# Crystals of space group P2/m compared by density of states near the Fermi level and mean nearest-neighbour distance

We calculated the density of states near the Fermi level and mean nearest-neighbour distance of 12 crystals of space group P2/m with r2SCAN+D3(BJ), using VASP, and collect the values below.

\begin{tabular}{lrr}
\hline
crystal & DOS within 0.2 eV of the Fermi level (states/eV per atom) & mean nearest-neighbour distance (Å) \\
\hline
HfPtTe4 & 0.261 & 2.755 \\
TaPtTe4 & 0.562 & 2.729 \\
TiPtTe4 & 0.511 & 2.718 \\
ZrSnSe4 & 0.165 & 2.688 \\
HfSnTe2S2 & 0.152 & 2.682 \\
HfSnSe4 & 0.158 & 2.675 \\
HfNbSe4 & 0.408 & 2.617 \\
TiSnSe4 & 0.228 & 2.600 \\
NbAlAs2Br2 & 0.452 & 2.593 \\
VSnSe4 & 0.532 & 2.562 \\
TaPtSe4 & 0.511 & 2.547 \\
TaSnS4 & 0.399 & 2.484 \\
\hline
\end{tabular}

- Knowing the density of states near the Fermi level of a crystal here says little about its mean nearest-neighbour distance.
- No crystal in the table exceeds the mean nearest-neighbour distance of HfPtTe4, and none falls below that of TaSnS4.
- Going down the group in the series TiSnSe4 2.600 Å, ZrSnSe4 2.688 Å, HfSnSe4 2.675 Å, the mean nearest-neighbour distance changes direction along the way.